### The density and volume per atom of crystals of space group P-6m2

Calculations with PBE+D3(BJ) in GPAW give the density and volume per atom of the 13 crystals of space group P-6m2 listed below. The mean atomic mass is not a calculated result. It follows directly from the formula.

```
crystal,mean atomic mass (u),density (g/cm³),volume per atom (Å³)
InTe,121,5.790,34.763
NbReTe2S2,100,8.347,19.843
InSe,97,5.542,29.031
WSnTeS3,88,6.910,21.079
TaMo2SnSe6S2,86,6.929,20.560
ZrWTeS3,83,6.774,20.381
GaAuS2,83,5.992,22.917
VBiP2Br2,80,5.613,23.749
VWSe2S2,76,6.915,18.284
InS,73,4.699,25.953
Al2SbP,52,3.555,24.137
Al2SeS,41,2.981,22.974
NaGaS2,39,2.701,24.107
```

There is a tendency for the volume per atom to be smaller in crystals whose density is higher. The tendency does not hold for InTe and Al2SeS. The density of InTe is higher (5.790 g/cm³ against 2.981 g/cm³), but its volume per atom is larger (34.763 Å³ against 22.974 Å³). Why is InTe the denser crystal despite its larger volume per atom? Its atoms are heavier on average, 121 u compared with 41 u for Al2SeS. Since density is mean atomic mass divided by volume per atom, this accounts for the difference. The volume per atom ranges from 18.284 Å³ for VWSe2S2 to 34.763 Å³ for InTe.